The following table holds calculated elastic constant C11 and mean nearest-neighbour distance for 7 crystals that contain selenium. The calculations used PBEsol and were run in VASP.

```json
[
  {"crystal": "BaSe", "structure": "rock salt", "C11 (GPa)": 93.5, "mean nearest-neighbour distance (Å)": 3.2893},
  {"crystal": "Fe2TeSe", "structure": "P-6m2", "C11 (GPa)": 135.7, "mean nearest-neighbour distance (Å)": 2.4540},
  {"crystal": "PtSn3SeS7", "structure": "R3m", "C11 (GPa)": 74.5, "mean nearest-neighbour distance (Å)": 2.4722},
  {"crystal": "CsKMgSe2", "structure": "P-4m2", "C11 (GPa)": 34.5, "mean nearest-neighbour distance (Å)": 2.9773},
  {"crystal": "CdPb3Te2Se2", "structure": "R3m", "C11 (GPa)": 77.8, "mean nearest-neighbour distance (Å)": 3.0257},
  {"crystal": "MgCd3TeSe3", "structure": "P3m1", "C11 (GPa)": 66.8, "mean nearest-neighbour distance (Å)": 2.6366},
  {"crystal": "NaLiAg2Se2", "structure": "P4mm", "C11 (GPa)": 78.3, "mean nearest-neighbour distance (Å)": 2.7672}
]
```

No crystal here exceeds BaSe in mean nearest-neighbour distance, and none falls below Fe2TeSe. The elastic constant C11 does not follow the mean nearest-neighbour distance in any recognisable way within this table. Although the mean nearest-neighbour distance of Fe2TeSe (2.4540 Å) is close to that of PtSn3SeS7 (2.4722 Å), their elastic constants C11 differ clearly, at 135.7 GPa and 74.5 GPa.